For 11 crystals of two elements, we calculated the degree of spin polarisation near the Fermi level and Fermi velocity with PBEsol, running Quantum ESPRESSO 7.5. Here is what came out. Before these calculations, we relaxed all structures with PBE. Unlike the other columns, the mean atomic mass comes straight from the formula rather than from the calculations.

```
crystal	structure	mean atomic mass (u)	degree of spin polarisation (%)	mean Fermi velocity (×10⁵ m/s)
Fe2Pd	Fmmm	73	60.72	3.368
CoAg	P-3m1	83	47.76	4.887
Ni3Pt	P-6m2	93	81.56	1.952
Mn3Pt	Cu3Au type	90	16.25	3.516
NiPt	R-3m	127	68.88	3.222
Co3Ir	Pmm2	92	25.72	2.901
Ni3Ag	Fm-3m	71	76.88	1.771
CoCu	P4/nmm	61	65.73	3.469
FeNi3	Cu3Au type	58	59.13	3.356
Ni3Pt	Cu3Au type	93	69.85	2.562
NiAg	R-3m	83	57.10	3.020
```

On the whole, the degree of spin polarisation near the Fermi level goes down as the Fermi velocity goes up, although some crystals may not fit the trend. A case that breaks the pattern is CoCu next to Co3Ir. Its Fermi velocity is higher, 3.469 ×10⁵ m/s compared with 2.901 ×10⁵ m/s, and still its degree of spin polarisation near the Fermi level is higher, 65.73 % compared with 25.72 %. Compare Mn3Pt and CoCu. Their Fermi velocity values, 3.516 ×10⁵ m/s and 3.469 ×10⁵ m/s, are nearly equal, whereas their degree of spin polarisation near the Fermi level values, 16.25 % and 65.73 %, are clearly apart.